This table contains Fermi velocity and density of states near the Fermi level of 9 crystals of the CdI2 type, computed at the r2SCAN+rVV10 level with VASP. Before these calculations, the structures were relaxed with rev-vdW-DF2.

| crystal | mean Fermi velocity (×10⁵ m/s) | DOS within 0.2 eV of the Fermi level (states/eV per atom) |
|---|---|---|
| RhTe2 | 6.5 | 0.5 |
| CoTe2 | 6.2 | 0.4 |
| NiTe2 | 6.0 | 0.5 |
| IrTe2 | 5.9 | 0.6 |
| MoTe2 | 3.4 | 0.3 |
| CuBr2 | 1.8 | 1.0 |
| FeCl2 | 1.7 | 0.7 |
| FeBr2 | 1.6 | 0.8 |
| FeI2 | 1.4 | 0.9 |

Of the listed crystals, RhTe2 has the highest Fermi velocity, at 6.5 ×10⁵ m/s, and FeI2 the lowest, at 1.4 ×10⁵ m/s. Where the density of states near the Fermi level is higher, the Fermi velocity is usually lower. One exception is given by RhTe2 and MoTe2, with values of density of states near the Fermi level of 0.5 states/eV per atom and 0.3 states/eV per atom and values of Fermi velocity of 6.5 ×10⁵ m/s and 3.4 ×10⁵ m/s. Here the crystal with the higher density of states near the Fermi level, RhTe2, has the higher Fermi velocity. A second departure is seen between CuBr2 and FeBr2. The density of states near the Fermi level is higher for CuBr2 (1.0 states/eV per atom) than for FeBr2 (0.8 states/eV per atom), whereas the Fermi velocity is higher for CuBr2 (1.8 ×10⁵ m/s) than for FeBr2 (1.6 ×10⁵ m/s). Among the listed crystals, 5 contain tellurium. Their mean Fermi velocity is 5.6 ×10⁵ m/s, compared with 1.6 ×10⁵ m/s for the rest.